For 13 phosphorus-doped crystals that contain oxygen, the maximum atomic spin moment, gap between filled and empty levels and distance to the site's neighbours were calculated at the PBE level in Quantum ESPRESSO. The results are tabulated below.

| crystal | crystal structure | defect | max. spin moment of an atom (μB) | gap between filled and empty levels (eV) | mean distance to neighbours (Å) |
|---|---|---|---|---|---|
| LiO | P6_3/mmc | P-doped, cell of 32 atoms | 0.126 | 0.0 | 1.6877 |
| TaNbO5 | Pm | P-doped, cell of 28 atoms | 0.441 | 0.7 | 2.5587 |
| LiCoO2 | R-3m | P-doped, cell of 28 atoms | 0.182 | 0.0 | 2.2331 |
| AlGaIn2O6 | P-6m2 | P-doped, cell of 30 atoms | 0.287 | 0.0 | 2.2795 |
| SiO2 | P4_2/mnm | P-doped, −3.6% biaxial strain in the (001) plane, cell of 24 atoms | 0.292 | 0.6 | 2.0823 |
| Sr2HfTiO6 | I4/m | P-doped, cell of 40 atoms | 0.343 | 0.7 | 2.4215 |
| LaTaO4 | Cmc2_1 | P-doped, cell of 24 atoms | 0.382 | 0.6 | 2.5158 |
| MgZn5O6 | P3m1 | P-doped, cell of 36 atoms | 0.265 | 0.0 | 2.2867 |
| KLaTi2O6 | Amm2 | P-doped, cell of 30 atoms | 0.390 | 0.2 | 2.4322 |
| CsHSO4 | P2_1/c | P-doped, cell of 28 atoms | 0.294 | 0.6 | 2.0873 |
| BaSrTi2O6 | P4mm | P-doped, cell of 40 atoms | 0.307 | 0.0 | 2.2690 |
| HfTiSi2O8 | I-4m2 | P-doped, cell of 36 atoms | 0.290 | 0.5 | 2.1113 |
| MgZnO2 | R3m | P-doped, +3% biaxial strain in the (0001) plane, cell of 28 atoms | 0.302 | 0.0 | 2.3951 |

Crystals with a larger distance to the site's neighbours generally had a larger maximum atomic spin moment as well. P-doped MgZn5O6 and P-doped CsHSO4 went against this trend. P-doped MgZn5O6 had the larger distance to the site's neighbours of the two (2.2867 Å against 2.0873 Å), yet its maximum atomic spin moment was smaller: 0.265 μB against 0.294 μB. Comparing P-doped LiCoO2 with P-doped SiO2 gave one more exception. For P-doped LiCoO2, the distance to the site's neighbours was larger (2.2331 Å as opposed to 2.0823 Å), whereas the maximum atomic spin moment was smaller (0.182 μB as opposed to 0.292 μB). P-doped TaNbO5 came out with the largest distance to the site's neighbours, 2.5587 Å. At the other end, P-doped LiO gave 1.6877 Å.